The table below lists the minimum direct gaps of 14 crystals of space group Cm, calculated with PBE in CP2K 2026.2. The mean atomic mass in the table is not a result of the calculations but follows directly from the formula.

| crystal | minimum direct gap (eV) | mean atomic mass (u) |
|---|---|---|
| Li2TaNbO6 | 3.32 | 38.4 |
| YScAlInN4 | 1.97 | 41.5 |
| MgZnSn2O6 | 1.90 | 42.3 |
| YGa2InO6 | 1.95 | 43.9 |
| YGa3N4 | 1.52 | 44.3 |
| Al2GaInP4 | 1.55 | 45.3 |
| MgCdSn2O6 | 1.15 | 47.0 |
| HfTiO4 | 3.15 | 48.4 |
| HfSiN2O | 3.20 | 50.1 |
| Ag4GeCS6 | 0.61 | 59.0 |
| MgHgS2 | 0.90 | 72.3 |
| ZnHgS2 | 0.46 | 82.5 |
| CdHgS2 | 0.24 | 94.3 |
| Tl6SbAsO6 | 1.27 | 108.5 |

A larger minimum direct gap mostly goes together with a lower mean atomic mass in this table. A counterexample is given by HfSiN2O and MgZnSn2O6. Although HfSiN2O has the larger minimum direct gap (3.20 eV against 1.90 eV), a higher mean atomic mass is obtained for it (50.1 u against 42.3 u).